## Computed band gaps of crystals of two elements

We computed band gaps with r2SCAN+rVV10 in the unnamed plane-wave code for 8 crystals of two elements, and the table gives the results. The mean atomic mass column is not a result of the calculations but follows from the formula.

| crystal | structure | band gap (eV) | mean atomic mass (u) |
|---|---|---|---|
| CaF2 | Pnma | 8.76 | 26 |
| SnO2 | P4_2/mnm | 1.82 | 50 |
| GaSe | R3m | 1.43 | 74 |
| ZnSe2 | Pa-3 | 1.16 | 74 |
| CrBr2 | C2/m | 0.77 | 71 |
| SnS | Cmcm | 0.30 | 75 |
| TiAl | CsCl type | 0.00 | 37 |
| VSe2 | CdI2 type | 0.00 | 70 |

For these crystals, the mean atomic mass does not follow the band gap in any consistent way.